For 6 crystals of space group C222_1, the table gives the lattice parameter c, volume per atom and band gap as obtained from PBEsol calculations carried out with SIESTA 5.4.2. The mean atomic mass is simply obtained from the formula, whereas the other values come from the calculations.

```
crystal	c (Å)	volume per atom (Å³)	band gap (eV)	mean atomic mass (u)
Li2AlGaO4	6.3919	10.98	3.8	21.8
AlGaInAs3	5.8285	24.83	0.6	72.7
SrMnO3	9.0856	11.59	0.5	38.1
SnPb3C2	5.8431	24.61	0.0	127.4
GePb3C2	5.6940	22.88	0.0	119.7
Ba2Si3Ge	6.5655	25.63	0.0	71.9
```

On the whole, the mean atomic mass is lower where the band gap is larger. AlGaInAs3 and SrMnO3 go against this trend. AlGaInAs3 has the larger band gap of the two (0.6 eV against 0.5 eV), yet its mean atomic mass, 72.7 u, is higher than that of SrMnO3, 38.1 u.